# Table of effective electron mass and minimum direct gap for crystals that contain lithium

For 9 crystals that contain lithium, we report the effective electron mass and minimum direct gap as obtained from calculations with r2SCAN, run in VASP 6.6.1. The geometries come from an earlier relaxation with PBE and were kept as they were for the present calculations. The mean atomic mass is included for reference and comes from the formula, not from the calculations.

```
crystal,electron mass (mₑ),mean atomic mass (u),minimum direct gap (eV)
LiMgP (P-62m),0.31,20.74,1.085
LiPb2IO6 (Fm-3m),0.85,64.42,2.816
Li8S3O (Pm-3m),0.46,13.97,3.576
Li2HCl (P4/mbm),0.48,12.58,3.633
NaLiTaNbO6 (R3),1.43,39.98,3.641
Li4AgCl5 (R-3m),0.78,31.29,3.916
LiCdPO4 (I-4),0.55,30.62,4.263
Li3TaO4 (Pmn2_1),0.70,33.22,6.083
Li3PO4 (Pmn2_1),0.61,14.47,6.734
```

Of all entries, NaLiTaNbO6 has the largest effective electron mass, at 1.43 mₑ, while LiMgP has the smallest effective electron mass, at 0.31 mₑ. The effective electron masses and mean atomic masses in the table broadly rise together, so that a crystal with a larger effective electron mass usually also has a higher mean atomic mass. One departure from this trend is Li2HCl: its effective electron mass of 0.48 mₑ is larger than that of LiMgP (0.31 mₑ), yet its mean atomic mass, 12.58 u, is lower than the 20.74 u of LiMgP.